These are my RPBE results from VASP for 8 crystals that contain carbon, listing the maximum zone-centre phonon frequency without LO shift and band gap of each.

| crystal | structure | max. phonon at Γ, no LO shift (cm⁻¹) | band gap (eV) |
|---|---|---|---|
| HfTa3C4 | Pm-3m | 637.67 | 0.00 |
| VC | rock salt | 524.97 | 0.00 |
| HfC | rock salt | 417.29 | 0.00 |
| TaC | rock salt | 527.24 | 0.00 |
| SnC | zinc blende | 525.55 | 0.51 |
| SiC3 | P-4m2 | 1027.01 | 1.38 |
| SiC | zinc blende | 767.59 | 1.39 |
| SnC2O6 | C222 | 1101.60 | 2.04 |

The band gap and the maximum zone-centre phonon frequency without LO shift follow each other fairly well: a larger band gap mostly means a higher maximum zone-centre phonon frequency without LO shift, with some exceptions. One case that doesn't fit is SnC compared with HfTa3C4. The band gap of SnC is 0.51 eV and that of HfTa3C4 is 0.00 eV, but the maximum zone-centre phonon frequency without LO shift of SnC (525.55 cm⁻¹) is lower than the 637.67 cm⁻¹ of HfTa3C4.